## Table of Fermi velocity and density of states near the Fermi level for crystals that contain nitrogen

The table lists Fermi velocity and density of states near the Fermi level for 9 crystals that contain nitrogen, calculated at the r2SCAN+D3(BJ) level with VASP. The geometries were relaxed with PBEsol prior to these calculations. Mean atomic masses are taken from the formulas, not from the calculations.

```
crystal  structure  mean atomic mass (u)  mean Fermi velocity (×10⁵ m/s)  DOS within 0.2 eV of the Fermi level (states/eV per atom)
Ba2N          R-3m                  96.2                            3.01                                                       0.56
GaInSbN       Pmm2                  80.1                            7.98                                                       0.27
GaSbAsN        R3m                  70.1                            5.64                                                       0.41
In2PN         R-3m                  68.7                            6.95                                                       0.25
GaInAsN        R3m                  68.4                            7.96                                                       0.34
Sr2N          R-3m                  63.1                            5.12                                                       0.29
AlGaSbN        R3m                  58.1                            5.69                                                       0.37
Ga2PN         R-3m                  46.1                            9.30                                                       0.25
B2PN          R-3m                  16.7                           10.77                                                       0.23
```

Crystals with a higher Fermi velocity mostly have a lower density of states near the Fermi level, though not without exception. The tendency does not hold for AlGaSbN and Sr2N. With a higher Fermi velocity (5.69 ×10⁵ m/s against 5.12 ×10⁵ m/s), AlGaSbN still has a higher density of states near the Fermi level (0.37 states/eV per atom against 0.29 states/eV per atom). The densities of states near the Fermi level span 0.23 states/eV per atom (B2PN) to 0.56 states/eV per atom (Ba2N).